Listed below are the elastic constant C13, shear modulus, elastic constant C33 and elastic constant C12 of 11 crystals of space group P-3m1, as calculated with PBEsol in the unnamed plane-wave code.

\begin{tabular}{lrrrr}
\hline
crystal & C13 (GPa) & shear modulus (GPa) & C33 (GPa) & C12 (GPa) \\
\hline
TiMo3N4 & 201 & 224.1 & 776.35 & 211.73 \\
ZrTaC2 & 169 & 206.5 & 526.15 & 141.21 \\
Zr2WN3 & 256 & 132.3 & 420.31 & 193.43 \\
TiAlMoC & 105 & 128.6 & 311.15 & 76.66 \\
LaIn2N3 & 97 & 63.5 & 262.87 & 110.61 \\
Co2RuSi6 & 146 & 58.6 & 297.60 & 155.02 \\
TiCrSb2 & 79 & 52.1 & 137.83 & 75.04 \\
AlCu2Ag & 90 & 44.7 & 239.58 & 108.16 \\
Sr2MgS3 & 39 & 33.6 & 103.32 & 40.09 \\
Pd3Si2 & 144 & 33.6 & 205.80 & 142.78 \\
Rb2PdC2 & 10 & 14.9 & 253.04 & 17.38 \\
\hline
\end{tabular}

On the whole, a higher shear modulus tends to come with a higher elastic constant C33. TiCrSb2 and Rb2PdC2 go against this tendency. With a shear modulus of 52.1 GPa, TiCrSb2 is above Rb2PdC2 (14.9 GPa), while the elastic constant C33 of TiCrSb2, 137.83 GPa, is lower than that of Rb2PdC2, 253.04 GPa. The 3 crystals that contain nitrogen have a mean shear modulus of 140.0 GPa, while the others average 71.6 GPa.